**Table: band gap and maximum atomic spin moment of crystals of four elements**

Entries: 7 crystals of four elements. Columns: band gap and maximum atomic spin moment, as calculated with HSE06 in VASP 6.6.1. These calculations use structures previously relaxed with r2SCAN. Unlike the other columns, the mean atomic mass needs no calculation: the formula fixes it.

| crystal | structure | mean atomic mass (u) | band gap (eV) | max. spin moment of an atom (μB) |
|---|---|---|---|---|
| MnGaSe2I | P2/m | 81.90 | 1.22 | 4.5 |
| Ba2InOsO6 | Fm-3m | 67.57 | 2.23 | 2.2 |
| Ba2WMoO6 | Fm-3m | 65.04 | 0.00 | 2.1 |
| Sr2TaRuO6 | P4/mmm | 55.33 | 0.00 | 0.8 |
| NaHf2FeO6 | Amm2 | 53.18 | 2.60 | 4.1 |
| BaSrMn2O6 | P-6m2 | 43.08 | 2.73 | 2.9 |
| Ti2VWO8 | Cmmm | 38.21 | 0.00 | 2.0 |

In most cases a larger maximum atomic spin moment comes with a larger band gap. Not every pair follows this. For MnGaSe2I the maximum atomic spin moment is 4.5 μB, for BaSrMn2O6 it is 2.9 μB, yet the band gap of MnGaSe2I, at 1.22 eV, is smaller than the 2.73 eV of BaSrMn2O6.